### Distance to the site's neighbours and change in volume per atom of point defects in crystals that contain indium

Below are calculated distance to the site's neighbours and change in volume per atom for 14 point defects in crystals that contain indium. Method: r2SCAN, program: VASP.

```
crystal     crystal structure                                                               defect  mean distance to neighbours (Å)  change in volume (%)
InN                 rock salt                                                             6.25% Si                            2.523                   4.9
In2Si2O7                Fd-3m                                           Sb-doped, cell of 44 atoms                            1.966                   4.2
AlInCu2O4                P2/m                                           Cl-doped, cell of 32 atoms                            2.573                   3.2
ScAl2In2N5                R3m                                                             16.7% Cd                            2.282                   2.8
ScInN2                   Pmm2                                                              16.7% C                            2.334                   1.9
GaIn3P4                   R3m                                           Pb-doped, cell of 32 atoms                            2.663                   1.6
In4As3P                 P-42m  Sn-doped, +1.6% biaxial strain in the (001) plane, cell of 32 atoms                            2.773                   1.4
Al2GaInSb4                 Cm                                                             6.25% Te                            2.838                   1.1
InPt7                   Fm-3m                                           Pb-doped, cell of 32 atoms                            2.859                   0.8
In6Sb5As                 P3m1                                                               20% Sn                            2.839                   0.0
YSc2InN4                 P2/m                                                                25% O                            2.362                  −0.7
GaIn5N6                  P3m1                                           Mg-doped, cell of 36 atoms                            2.083                  −1.0
In                     I4/mmm                                           Zn-doped, cell of 27 atoms                            3.260                  −1.4
GaIn2N3                  P3m1                                                               25% Mg                            2.098                  −2.8
```

InN with 6.25% Si has the largest change in volume per atom in the table at 4.9 %, and GaIn2N3 with 25% Mg the smallest at −2.8 %. I don't see any clear relation between change in volume per atom and distance to the site's neighbours in this table. Mean change in volume per atom: −0.3 % for the 4 crystals that contain gallium, 1.7 % for all others.